# Table of films that contain oxygen with ionisation energy and electron affinity

We calculate ionisation energy and electron affinity for 10 films that contain oxygen with PBE, running Quantum ESPRESSO 7.5, and list the results below. Before these calculations, another method, PBEsol, relaxes the crystal structures.

| crystal | crystal structure | film | ionisation energy (eV) | electron affinity (eV) |
|---|---|---|---|---|
| HfWO4(100) | P2_1 | 9.8 Å | 4.5 | 4.12 |
| MgCd3O4(010) | Amm2 | 8.7 Å | 5.3 | 5.32 |
| La2O3(0001) | P-3m1 | 6.0 Å | 5.5 | 1.66 |
| ZrHfO4(010) | P2_1/m | 5.4 Å | 5.8 | 2.67 |
| SiGeO4(001) | P-42_1m | 11.1 Å | 6.4 | 5.39 |
| MnO2(001) | Pnma | 9.2 Å | 6.5 | 6.10 |
| ZrO2(001) | P2_1/c | 5.2 Å | 7.1 | 3.09 |
| NbAlO4(010) | Pnc2 | 11.5 Å | 7.2 | 4.20 |
| TiO2(10-11) | P6_222 | 3.9 Å | 7.4 | 4.71 |
| HfSiO4(100) | P4/nbm | 10.1 Å | 7.5 | 3.33 |

Among these crystals, MnO2(001) shows the largest electron affinity (6.10 eV), while La2O3(0001) shows the smallest (1.66 eV). Comparing the ionisation energy with the electron affinity across the table reveals no clear pattern.